**A table of densities of states near the Fermi level for crystals of space group P-3m1**

Using GPAW 26.7.0 with LDA, the densities of states near the Fermi level were calculated for 17 crystals of space group P-3m1. The table below shows what came out. The atomic positions and cell shapes come from an earlier relaxation with r2SCAN. The mean atomic mass is not a result of the calculations. It follows directly from the chemical formula.

| crystal | mean atomic mass (u) | DOS within 0.2 eV of the Fermi level (states/eV per atom) |
|---|---|---|
| Y2SbTe2S | 97.81 | 0.561 |
| VMo3N4 | 49.35 | 0.433 |
| In2PN | 68.66 | 0.418 |
| PtGe | 133.86 | 0.375 |
| GaAuSe2 | 106.16 | 0.370 |
| Co2IrSi6 | 53.18 | 0.342 |
| Ga2PN | 46.11 | 0.334 |
| GaAuS2 | 82.70 | 0.312 |
| HfMoN2 | 75.61 | 0.302 |
| Al2PN | 24.74 | 0.295 |
| B2PN | 16.65 | 0.287 |
| Zn2CdSb2 | 97.34 | 0.272 |
| Cu4AgS4 | 54.48 | 0.248 |
| GePb | 139.91 | 0.176 |
| GePbC | 97.28 | 0.167 |
| GeSn | 95.67 | 0.053 |
| CaZn2Sb2 | 82.87 | 0.044 |

The density of states near the Fermi level spans a range from 0.044 states/eV per atom for CaZn2Sb2 up to 0.561 states/eV per atom for Y2SbTe2S. These are the lowest and highest values in the table. The mean atomic mass and the density of states near the Fermi level show no clear connection in these results. A simple series shows a clear trend. In B2PN 0.287 states/eV per atom, Al2PN 0.295 states/eV per atom, Ga2PN 0.334 states/eV per atom, In2PN 0.418 states/eV per atom, one element is replaced by the next one down its group, and each replacement raises the density of states near the Fermi level.